**Crystals of three elements compared by band gaps**

Below are band gaps of 10 crystals of three elements. None of the values is measured. They were computed in VASP with PBE0. The geometries are rVV10-relaxed. Mean atomic mass is derived from the formula. It is not an output of the calculations.

| crystal | band gap (eV) | mean atomic mass (u) |
|---|---|---|
| MgGe3O4 (Amm2) | 2.879 | 38 |
| Sc2Ge2Se5 (P-3m1) | 1.919 | 70 |
| GeSnTe3 (P2_1/c) | 1.319 | 115 |
| WMoSe4 (P-6m2) | 2.071 | 99 |
| WMoS4 (P-6m2) | 2.089 | 68 |
| Sc2Ge2Te5 (P-3m1) | 1.758 | 97 |
| MgSn3O4 (Amm2) | 2.468 | 56 |
| GeSnS3 (P2_1/c) | 2.741 | 58 |
| Cr3WO12 (Pm) | 2.897 | 33 |
| WMoTe4 (P-6m2) | 1.849 | 132 |

For band gap, Cr3WO12 leads with 2.897 eV. GeSnTe3 comes last with 1.319 eV. The band gap and the mean atomic mass tend to move in opposite directions. Crystals with a larger band gap mostly have a lower mean atomic mass. WMoSe4 and Sc2Ge2Se5 form an exception. WMoSe4 has a larger band gap (2.071 eV against 1.919 eV). Its mean atomic mass is higher all the same (99 u against 70 u).